## Crystals that contain tantalum, calculated mean nearest-neighbour distance, density and maximum atomic spin moment

The following values of mean nearest-neighbour distance, density and maximum atomic spin moment were calculated for 11 crystals that contain tantalum with PBEsol, using VASP 6.6.1. The mean atomic mass is derived from the formula of each crystal and is not a calculated quantity.

```
crystal,mean atomic mass (u),mean nearest-neighbour distance (Å),density (g/cm³),max. spin moment of an atom (μB)
Ti2TaNbO8 (C2/m),41.5,1.989,6.22,0.28
SrCaTaFeO6 (F-43m),46.0,2.129,6.29,3.69
TaCrTe4 (Cmmm),123.9,2.654,7.71,2.59
TaV3O8 (Cmmm),38.5,1.935,6.25,1.36
Ti2TaVO8 (Cm),38.0,1.873,5.15,1.58
Ta3VC2 (P6_3/mmc),103.0,2.286,13.16,0.93
TaVSe2O2 (Cmmm),70.3,2.167,7.60,1.38
TaCrWN3 (P-6),76.5,2.039,12.28,2.05
Ta2CrCN2 (Imm2),75.7,2.090,12.48,1.53
TaCrO4 (I4_1md),49.5,1.943,7.64,2.74
Ta2FeRu (P4/mmm),129.7,2.654,14.62,1.44
```

The mean atomic mass is mostly higher where the mean nearest-neighbour distance is larger, though not in every case. SrCaTaFeO6 and TaCrWN3 run against this tendency: SrCaTaFeO6 has the larger mean nearest-neighbour distance (2.129 Å against 2.039 Å), yet its mean atomic mass is lower (46.0 u against 76.5 u).